The density and volume per atom given below for 10 crystals that contain platinum come from calculations with PBE in VASP. The mean atomic mass is not a result of the calculations but follows directly from the formula.

```
crystal     structure  mean atomic mass (u)  density (g/cm³)  volume per atom (Å³)
Mn2ZnPt        P4/mmm                  92.6             10.6                  14.5
ZnAgPt2        P4/mmm                 140.9             14.9                  15.7
Pt2As          P4/nmm                 155.0             15.0                  17.2
LiZrPt6        P4/mmm                 158.6             16.9                  15.6
Cu6AgPt         P-6m2                  85.5             10.8                  13.2
Pt3Sb          I4/mmm                 176.8             17.1                  17.2
Co3Pd2PtO6       C2/m                  56.7              8.9                  10.5
TiPt             Pmma                 121.5             12.9                  15.7
Au3Pt3W2         P4mm                 193.0             19.3                  16.6
Ni4PtSi2Ge       Pmm2                  69.8              9.3                  12.5
```

On the whole, crystals with a higher mean atomic mass also tend to have a larger volume per atom, although the trend is not without exceptions. LiZrPt6 and ZnAgPt2 run against this tendency. Although the mean atomic mass of LiZrPt6 is higher, 158.6 u as against 140.9 u, its volume per atom (15.6 Å³) is smaller than that of ZnAgPt2 (15.7 Å³). With PBE, calculated volumes are usually a little larger than measured, so the densities come out slightly low.